Calculated values of density and mean nearest-neighbour distance across crystals that contain tantalum

For 9 crystals that contain tantalum, we calculated the density and mean nearest-neighbour distance with PET-MAD-S 1.6, using UPET 0.3.1, and the results are collected in the table below. Unlike the other columns, the mean atomic mass comes from the formula rather than from the calculations.

```
crystal,density (g/cm³),mean nearest-neighbour distance (Å),mean atomic mass (u)
TaAlO4 (C2/m),6.406,1.8625,45.32
KTaO3 (Cmcm),4.518,2.0166,53.61
TiTaNbSi6 (P2),6.369,2.5473,54.47
Ti3TaSi3Ge (Pm),6.494,2.5541,60.18
TaNb3N4 (R-3m),9.941,2.1961,64.46
Ta2WC3 (C2/m),14.851,2.1694,96.96
HfTaSi2 (Cmmm),10.403,2.6024,103.90
TaP (NiAs type),11.274,2.5256,105.96
Ta3Ru2 (P4/mmm),15.293,2.7473,149.00
```

Among these crystals, Ta3Ru2 has the largest mean nearest-neighbour distance at 2.7473 Å, while TaAlO4 has the smallest at 1.8625 Å. As a rule, though not without exceptions, a larger mean nearest-neighbour distance goes along with a higher mean atomic mass in this set. The trend does not hold for TiTaNbSi6 and Ta2WC3. Although the mean nearest-neighbour distance of TiTaNbSi6, 2.5473 Å, is larger than that of Ta2WC3, 2.1694 Å, its mean atomic mass is lower, at 54.47 u against 96.96 u. The same kind of exception also appears for Ti3TaSi3Ge and TaP, where the larger mean nearest-neighbour distance belongs to Ti3TaSi3Ge (2.5541 Å against 2.5256 Å) and yet the mean atomic mass of Ti3TaSi3Ge is lower, at 60.18 u compared with 105.96 u for TaP. TiTaNbSi6 and TaP have nearly the same mean nearest-neighbour distance (2.5473 Å and 2.5256 Å), but their mean atomic mass differs clearly, at 54.47 u and 105.96 u.